### Crystals that contain tellurium, calculated longitudinal speed of sound, bulk modulus and transverse speed of sound

The table lists longitudinal speed of sound, bulk modulus and transverse speed of sound for 7 crystals that contain tellurium, calculated with PET-MAD-S 1.6 in UPET.

```
crystal             longitudinal speed of sound (km/s)  bulk modulus (GPa)  transverse speed of sound (km/s)
Be6TeS5 (Cm)                                      7.53                  91                              4.49
BaCd2TeC (P3m1)                                   3.65                  51                              2.02
Zn3Cd3Te4Se2 (Pm)                                 3.51                  44                              1.82
In2TeS2 (I4_1md)                                  2.83                  19                              1.66
InCuTe2 (R-3m)                                    3.37                  57                              1.61
Mg2CdHg2Te5 (C222)                                3.00                  38                              1.36
SnBiSbTe4 (C2/m)                                  2.83                  40                              1.32
```

A higher longitudinal speed of sound tends to go with a higher transverse speed of sound, with some exceptions. Mg2CdHg2Te5 is an exception: its longitudinal speed of sound is higher than that of In2TeS2 (3.00 km/s against 2.83 km/s), yet its transverse speed of sound is lower (1.36 km/s against 1.66 km/s). At 4.49 km/s, the transverse speed of sound of Be6TeS5 is the highest transverse speed of sound in the table. At 1.32 km/s, that of SnBiSbTe4 is the lowest transverse speed of sound.